### Effective hole mass, band gap and effective electron mass across a set of crystals that contain arsenic

For 12 crystals that contain arsenic I calculated the effective hole mass, band gap and effective electron mass with r2SCAN, using GPAW 26.7.0. The results are in the table. The structures were not relaxed in these runs, as that had already been done with PBEsol. The mean atomic mass was not a result of the calculations but followed from the formula. Whether all of these crystals can be made was not something the calculations could show, and a few exist only on paper.

| crystal | structure | hole mass (mₑ) | mean atomic mass (u) | band gap (eV) | electron mass (mₑ) |
|---|---|---|---|---|---|
| GaAsP2Se6 | P2_1 | 0.7 | 68.04 | 0.559 | 0.71 |
| PtAsN | P2_13 | 0.4 | 94.67 | 0.945 | 0.34 |
| Li5AsO | F-43m | 0.3 | 17.95 | 0.898 | 0.15 |
| Al2AsP | R3m | 0.3 | 39.96 | 1.721 | 0.32 |
| Al4Ga2SbAs5 | P3m1 | 0.3 | 61.98 | 0.316 | 0.11 |
| Ga5InAs2P4 | P1 | 0.3 | 61.43 | 1.411 | 0.15 |
| Ga2InAsP2 | P3m1 | 0.2 | 65.19 | 1.186 | 0.10 |
| AlGa2As3 | I-4m2 | 0.2 | 65.20 | 1.424 | 0.09 |
| AlIn3As2P2 | Cm | 0.2 | 72.90 | 1.107 | 0.08 |
| In4AsP3 | Cm | 0.1 | 78.39 | 0.801 | 0.06 |
| AlGa7Sb2As5P | Pm | 0.1 | 72.76 | 0.495 | 0.08 |
| Ga3In2As5 | C2 | 0.1 | 81.34 | 0.600 | 0.04 |

The effective electron mass ranged from 0.04 mₑ for Ga3In2As5 up to 0.71 mₑ for GaAsP2Se6. There was a general tendency for a larger effective electron mass to go with a larger effective hole mass. Averaged over the 5 crystals that contain indium, the effective electron mass was 0.09 mₑ. For the others the mean was 0.26 mₑ.